Here 7 point defects in crystals that contain indium appear with their gap between filled and empty levels and maximum atomic spin moment, each computed with PBE+D4 using VASP. The calculations start from structures already relaxed with PBE.

| crystal | crystal structure | defect | gap between filled and empty levels (eV) | max. spin moment of an atom (μB) |
|---|---|---|---|---|
| InGaZnO4 | R3m | N-doped, cell of 28 atoms | 0.000 | 0.392 |
| AlGaInN3 | Cm | In vacancy (site 1 of 2), cell of 23 atoms | 0.101 | 0.515 |
| In2TeSe | – | 25% P, sheet | 0.088 | 0.189 |
| AlInO3 | Imma | 16.7% N | 0.654 | 0.541 |
| InAgO2 | R-3m | Ag vacancy, cell of 27 atoms | 0.000 | 0.091 |
| LuGaIn2O6 | R3 | Ga vacancy, cell of 39 atoms | 0.000 | 0.325 |
| InAlN2 | R3m | Al vacancy, cell of 27 atoms | 0.035 | 0.404 |

In most pairs of crystals, the one with the larger maximum atomic spin moment also has the larger gap between filled and empty levels. N-doped InGaZnO4 breaks the pattern relative to In2TeSe with 25% P. Its maximum atomic spin moment is larger (0.392 μB against 0.189 μB), and still its gap between filled and empty levels is smaller (0.000 eV against 0.088 eV). Averaged over the 3 crystals that contain aluminium, the gap between filled and empty levels is 0.263 eV. The remaining crystals average 0.022 eV.